The table below gives the lattice parameter b, lattice parameter c and density of states near the Fermi level of 8 crystals of space group Pnma, calculated with PBE in SIESTA.

| crystal | b (Å) | c (Å) | DOS within 0.2 eV of the Fermi level (states/eV per atom) |
|---|---|---|---|
| GaRu | 2.9588 | 6.558 | 1.16 |
| GaAu | 3.7452 | 6.454 | 0.27 |
| PdGe | 3.5264 | 6.421 | 0.26 |
| MoAs | 3.4028 | 6.416 | 0.64 |
| IrSi | 3.2502 | 6.361 | 0.39 |
| VAs | 3.3694 | 6.270 | 0.60 |
| PtSi | 3.6265 | 6.006 | 0.24 |
| TiB | 3.0647 | 4.570 | 0.50 |

As a rule, the lattice parameter b is smaller where the density of states near the Fermi level is higher, though the trend is not strict. The trend does not hold for MoAs and IrSi. Although MoAs has a higher density of states near the Fermi level (0.64 states/eV per atom versus 0.39 states/eV per atom), its lattice parameter b is larger, at 3.4028 Å compared with 3.2502 Å. Among these crystals, GaRu has the highest density of states near the Fermi level (1.16 states/eV per atom) and PtSi the lowest (0.24 states/eV per atom).